In this section we turn to 19 bismuth-doped crystals that contain tin, whose substitution energy, distance to the site's neighbours and change in volume per atom were calculated with PET-OMat-S using UPET and are set out in the table below.

```
crystal,crystal structure,defect,substitution energy (eV),mean distance to neighbours (Å),change in volume (%)
Si2Ge9Sn,P3m1,"Bi-doped, cell of 48 atoms",0.721,2.732,0.8
SnPbSeS,Pmm2,"Bi-doped, cell of 32 atoms",1.836,3.141,1.7
Cd2GeSnO6,R3,"Bi-doped, cell of 40 atoms",2.486,2.209,5.3
Si2Ge5Sn,P3m1,"Bi-doped, cell of 32 atoms",0.816,2.709,1.1
Au5Sn,R32,"Bi-doped, cell of 24 atoms",0.504,3.072,1.4
MgSnSb2,R3m,"Bi-doped, cell of 28 atoms",0.475,3.054,0.7
Ge2Sn,P-3m1,"Bi-doped, cell of 24 atoms",0.443,2.866,1.6
Ge7Sn,R3m,"Bi-doped, cell of 32 atoms",0.645,2.749,1.2
CdSn5O6,Pmm2,"Bi-doped, cell of 24 atoms",0.819,2.251,0.3
SiSnC2,R3m,"Bi-doped, cell of 28 atoms",1.788,2.224,1.2
GeSn2C,P3m1,"Bi-doped, cell of 36 atoms",1.038,2.862,2.2
Zr4CdSnC2,P-6m2,"Bi-doped, cell of 32 atoms",0.611,3.249,0.4
Si5Sn,P3m1,"Bi-doped, cell of 24 atoms",1.055,2.666,1.0
Si7Sn3,R3m,"Bi-doped, cell of 40 atoms",1.001,2.697,0.7
HfSi2SnO8,I-4m2,"Bi-doped, cell of 36 atoms",8.818,2.075,4.3
Ti5Sn3,P6_3/mcm,"Bi-doped, cell of 32 atoms",0.631,2.977,0.5
SnSiO4,P-42_1m,"Bi-doped, cell of 24 atoms",3.174,2.194,3.6
Si2Ge13Sn,P3m1,"Bi-doped, cell of 48 atoms",1.128,2.815,1.6
MgZnSnO4,Imma,"Bi-doped, cell of 28 atoms",2.726,2.258,2.6
```

A tendency can be seen between the two properties, in that a larger change in volume per atom usually comes with a higher substitution energy. Compare Bi-doped Ge2Sn and Bi-doped CdSn5O6. Although the change in volume per atom of Bi-doped Ge2Sn is larger (1.6 % against 0.3 %), its substitution energy (0.443 eV) is lower than the 0.819 eV of Bi-doped CdSn5O6.

The tendency is broken as well by Bi-doped Au5Sn and Bi-doped Si7Sn3. Of the two, Bi-doped Au5Sn has the larger change in volume per atom (1.4 % against 0.7 %), whereas its substitution energy is lower: 0.504 eV for Bi-doped Au5Sn and 1.001 eV for Bi-doped Si7Sn3. Of the crystals listed, Bi-doped Cd2GeSnO6 has the largest change in volume per atom, 5.3 %, and Bi-doped CdSn5O6 the smallest, at 0.3 %. Among the 5 crystals that contain oxygen, the change in volume per atom is 3.2 % on average, while the remaining crystals give a mean of 1.1 %. Throughout, the defects carry no charge, and their energies are referred to the pure elements as the source and sink of atoms.